The lattice parameter a and formation energy of 9 crystals of space group P-4m2 that contain carbon follow. They were calculated with the unnamed plane-wave code, using PBEsol. The mean atomic mass is not a calculated result. It follows from the formula.

```
crystal       a (Å)  formation energy (eV/atom)  mean atomic mass (u)
Ti3C2F       2.9016                     −0.9033                 31.10
VWC2         3.2315                      0.2861                 64.70
TiWC2        3.2900                      0.0755                 63.93
TiTaC2       3.3550                     −0.1538                 63.21
TaNbC2       3.3904                     −0.0179                 74.47
Li2Co3Ni3C2  3.6832                     −0.0247                 39.08
Mg2Co3Ni3C2  3.7405                     −0.1399                 42.55
Cd2Co3Ni3C2  3.7857                      0.0126                 60.17
Mn3In2Re3C2  4.0305                      0.1904                 97.71
```

There is a positive tendency. Where the mean atomic mass is higher, the formation energy is mostly higher too. Compare TiTaC2 and Li2Co3Ni3C2. The mean atomic mass of TiTaC2 is higher: 63.21 u against 39.08 u. But its formation energy is lower: −0.1538 eV/atom against −0.0247 eV/atom. Of all entries, VWC2 has the highest formation energy: 0.2861 eV/atom. At the other end is Ti3C2F, with −0.9033 eV/atom.